## Computed volume per atom and density for crystals of three elements

The table below collects the volume per atom and density for 9 crystals of three elements, computed with PBEsol in VASP. One column doesn't come from the calculations at all. The mean atomic mass follows directly from each formula.

```
crystal    structure  volume per atom (Å³)  mean atomic mass (u)  density (g/cm³)
In2SbAs           P1                  31.4                   107             5.63
Ca3AsP         Pm-3m                  29.4                    45             2.56
Zr2AgAs3       P-3m1                  20.3                    86             7.03
ScAl2As3        Imm2                  18.9                    54             4.74
Zn5Ru4Sn7         P1                  18.7                    98             8.69
SmScO3          Pnma                  12.5                    49             6.46
Li3BrO         Pm-3m                  12.2                    23             3.18
Ga3AlN4           P1                  11.1                    37             5.45
Zn2CO4        spinel                   8.4                    30             5.86
```

Of all the crystals here, In2SbAs gives the largest volume per atom, 31.4 Å³, and Zn2CO4 the smallest volume per atom, 8.4 Å³. Broadly, crystals with a larger volume per atom also have a higher mean atomic mass, though not every pair follows this.

One exception is Ca3AsP against Zn5Ru4Sn7: Ca3AsP has the larger volume per atom (29.4 Å³ against 18.7 Å³), yet its mean atomic mass is lower, 45 u against 98 u. Averaging the volume per atom over the 4 crystals that contain arsenic gives 25.0 Å³. Over the others it gives 12.6 Å³.